Calculated formation energy and band gap for 12 crystals that contain phosphorus. Method: r2SCAN. Code: VASP 6.6.1. The mean atomic mass column comes from the formula, not from the calculations.

| crystal | structure | formation energy (eV/atom) | mean atomic mass (u) | band gap (eV) |
|---|---|---|---|---|
| InBSbP | R3m | 0.03 | 69.59 | 0.7 |
| ZnCo6P4 | P-6m2 | −0.43 | 49.35 | 0.0 |
| Al2In3P5 | R3m | −0.49 | 55.33 | 1.6 |
| Al4SbAs2P | Pmm2 | −0.53 | 51.31 | 1.0 |
| Al2InAs2P | P3m1 | −0.55 | 58.27 | 1.8 |
| Al2GaAs2P | I-4m2 | −0.60 | 50.75 | 1.7 |
| Nb4P3C | P3m1 | −0.76 | 59.57 | 0.0 |
| Cs2TiPCl | P-6m2 | −0.98 | 76.02 | 0.0 |
| Y3InP3N | P4/mmm | −1.16 | 61.06 | 0.0 |
| K6NbPSe8 | R3 | −1.17 | 61.89 | 2.2 |
| Ba4BiPSe | I4mm | −1.25 | 124.03 | 0.7 |
| FePO4 | Pnma | −2.13 | 25.14 | 0.9 |

Mean atomic mass is almost equal for Y3InP3N and K6NbPSe8, at 61.06 u and 61.89 u. But band gap is 0.0 eV for Y3InP3N and 2.2 eV for K6NbPSe8. In this table, band gap does not track mean atomic mass in any visible way. Mean band gap for the 4 crystals that contain aluminium: 1.5 eV. For the rest: 0.6 eV.